For this part of the report we calculated the c-axis product of resistivity and mean free path and formation energy of 7 crystals of space group P-3m1 that contain palladium using r2SCAN in the unnamed code, and the results are collected in the table.

```
crystal  c-axis product of resistivity and mean free path (×10⁻¹⁶ Ω m²)  formation energy (eV/atom)
CuPdSn2                                                            12.9                       -0.25
AuPdSn2                                                            12.9                       -0.33
Pd3Si2                                                              8.7                       -0.46
TiPdTe4                                                            53.7                       -0.55
In3Pd2                                                             19.6                       -0.56
HfPdTe4                                                            84.6                       -0.64
ZrPdTe4                                                            67.6                       -0.68
```

- Most of the time, the crystals whose formation energy is higher are the ones whose c-axis product of resistivity and mean free path is smaller.
- CuPdSn2 and Pd3Si2 depart from this pattern. The formation energy is higher for CuPdSn2 (-0.25 eV/atom) than for Pd3Si2 (-0.46 eV/atom), yet the c-axis product of resistivity and mean free path of CuPdSn2, at 12.9 ×10⁻¹⁶ Ω m², is larger than the 8.7 ×10⁻¹⁶ Ω m² found for Pd3Si2.
- We split the table into the 3 crystals that contain tellurium and the others. The mean formation energy is -0.62 eV/atom for the first group and -0.40 eV/atom for the second.